Elastic constant C44 and isotopically pure lattice thermal conductivity at 300 K for a set of crystals that contain cadmium

The table lists the elastic constant C44 and isotopically pure lattice thermal conductivity at 300 K of 7 crystals that contain cadmium. All values were calculated with PET-OMat-S+D3(BJ) in UPET 0.3.1.

```
crystal	structure	C44 (GPa)	lattice thermal conductivity at 300 K, single isotopes (W/(m K))
Zn3CdO4	P-4m2	41.6	15.9
Zn3CdSeS3	R3m	22.9	11.1
CdSe	zinc blende	21.3	9.1
CdPbAs2	I-42d	20.2	3.6
RbCdP	P4/nmm	12.0	2.8
KCdP	P4/nmm	13.2	2.7
CsCdP	P4/nmm	13.9	2.1
```

The elastic constant C44 is highest for Zn3CdO4, at 41.6 GPa, and lowest for RbCdP, at 12.0 GPa. In most pairs of crystals, the one with the higher isotopically pure lattice thermal conductivity at 300 K also has the higher elastic constant C44. Not every crystal fits. RbCdP has the higher isotopically pure lattice thermal conductivity at 300 K (2.8 W/(m K), against 2.1 W/(m K) for CsCdP) but the lower elastic constant C44 (12.0 GPa, against 13.9 GPa). In the series KCdP 13.2 GPa, RbCdP 12.0 GPa, CsCdP 13.9 GPa, one element moves down its group, but the elastic constant C44 neither rises nor falls all the way.